For 8 crystals that contain gallium, we calculated the shear modulus, maximum zone-centre phonon frequency without LO shift and bulk modulus using SG4 as implemented in VASP, and the results are collected here.

```
crystal,shear modulus (GPa),"max. phonon at Γ, no LO shift (cm⁻¹)",bulk modulus (GPa)
Ga2In5N7 (R3m),56.82,658,144.5
Sc2ZnGa (P4/mmm),48.84,283,85.1
Ga3CuP2S2 (P-4m2),42.24,384,86.7
Al4GaAs3P2 (I-4m2),41.60,429,78.4
Sc2GaAg (P4/mmm),39.64,243,89.4
GaHgSbSe (R3m),22.36,229,50.6
GaHgSbTe (R3m),20.58,209,46.2
GaAgHg2Te4 (I-42m),15.27,195,44.9
```

The shear modulus and the maximum zone-centre phonon frequency without LO shift broadly rise together: where the shear modulus is higher, the maximum zone-centre phonon frequency without LO shift is mostly higher. Compare Sc2ZnGa and Al4GaAs3P2: the shear modulus is higher for Sc2ZnGa (48.84 GPa against 41.60 GPa), while the maximum zone-centre phonon frequency without LO shift of Sc2ZnGa is lower (283 cm⁻¹ against 429 cm⁻¹).